**Calculated maximum gap near the Fermi level and maximum atomic spin moment for point defects in crystals that contain nitrogen**

The table below lists the maximum gap near the Fermi level and maximum atomic spin moment of 8 point defects in crystals that contain nitrogen, calculated with AM05 in SIESTA. I should mention that the geometries were relaxed with PBE before these calculations were done.

| crystal | crystal structure | defect | max. gap near the Fermi level (eV) | max. spin moment of an atom (μB) |
|---|---|---|---|---|
| Ge3N4 | I-43d | N vacancy, cell of 27 atoms | 0.744 | 0.1 |
| Sc3Al2N5 | R-3m | Sc vacancy (site 2 of 2), cell of 39 atoms | 0.720 | 0.2 |
| Li16Nb2N8O | R-3 | Li vacancy (next to 5 Li and 4 N), cell of 26 atoms | 3.334 | 0.2 |
| Al5GaN6 | P31m | 16.7% C | 3.052 | 0.5 |
| SiGe5N8 | I-4 | Ge vacancy (site 1 of 2), cell of 27 atoms | 1.286 | 0.7 |
| ZnAl6SiN8 | Pm | Al vacancy (site 1 of 4), cell of 31 atoms | 3.024 | 0.8 |
| Si3N4 | I-43d | V-doped, cell of 28 atoms | 1.492 | 0.9 |
| Ge5SnN8 | Pm | Ge vacancy (site 1 of 5), cell of 27 atoms | 0.636 | 1.0 |

The maximum gap near the Fermi level ranges from 0.636 eV for the Ge vacancy in Ge5SnN8 to 3.334 eV for the Li vacancy in Li16Nb2N8O. In this table, the maximum gap near the Fermi level and the maximum atomic spin moment are not related in any clear way. The 3 crystals that contain germanium have a mean maximum gap near the Fermi level of 0.889 eV, the others one of 2.324 eV.